Calculated mean nearest-neighbour distance and work function of films with (100) faces

Below are 14 films with (100) faces with their mean nearest-neighbour distance and work function, each calculated with PBEsol using GPAW.

```
crystal,crystal structure,film,mean nearest-neighbour distance (Å),work function (eV)
ScCu2PS2(100),I4/mmm,5.5 Å,2.284,5.788
YAlSi(100),Cmcm,4.0 Å,2.647,3.579
WP(100),Pnma,11.4 Å,2.443,4.985
HfTi2Si6(100),–,"7 Å, Hf at the surface",2.485,3.737
InBi(100),P4/nmm,12.2 Å,3.099,4.137
IrO2(100),rutile,4.5 Å,1.938,5.964
Li2CdAg(100),F-43m,6.9 Å,2.700,3.674
Nb3WC2(100),–,"11 Å, W at the surface",2.122,4.196
LaNi2Ge2(100),I4/mmm,8.3 Å,2.452,3.944
CoIrGe2(100),P2_1,4.7 Å,2.394,4.644
SrPd2Ge2(100),I4/mmm,6.6 Å,2.607,3.692
MnAlGe(100),P4/nmm,3.8 Å,2.492,4.542
SrGa4(100),I4/mmm,4.4 Å,2.782,3.907
Mn3BP2(100),–,"8 Å, B at the surface",2.150,4.987
```

IrO2(100) shows the largest work function in the table, at 5.964 eV, while YAlSi(100) shows the smallest work function, at 3.579 eV. Crystals with a larger mean nearest-neighbour distance tend to have a smaller work function, though not in every case. Against the trend, the work function of InBi(100) is larger than that of SrPd2Ge2(100), 4.137 eV against 3.692 eV, although its mean nearest-neighbour distance is larger, 3.099 Å against 2.607 Å. The mean work function is 5.253 eV for the 3 crystals that contain phosphorus and 4.183 eV for all other entries.